Here are the calculated lattice parameter a and minimum direct gap for 6 crystals of space group I-42d that contain tellurium, obtained with r2SCAN+D3(BJ) in the unnamed code. The mean atomic masses are taken from the formulas and were not calculated.

| crystal | a (Å) | minimum direct gap (eV) | mean atomic mass (u) |
|---|---|---|---|
| MgHgTe2 | 6.460 | 1.303 | 120.0 |
| AgInTe2 | 6.479 | 0.593 | 119.5 |
| Lu2GeTe | 6.515 | 0.645 | 137.5 |
| AlAgTe2 | 6.337 | 1.767 | 97.5 |
| In2GeTe | 6.361 | 0.251 | 107.5 |
| Sc2GeTe | 6.304 | 0.703 | 72.5 |

Lu2GeTe has the largest lattice parameter a in the table (6.515 Å). The smallest lattice parameter a belongs to Sc2GeTe (6.304 Å). On the whole, the lattice parameter a is larger where the mean atomic mass is higher. Compare MgHgTe2 with AgInTe2: mean atomic mass 120.0 u against 119.5 u, lattice parameter a 6.460 Å against 6.479 Å. The mean atomic mass of MgHgTe2 is higher, and still its lattice parameter a is smaller.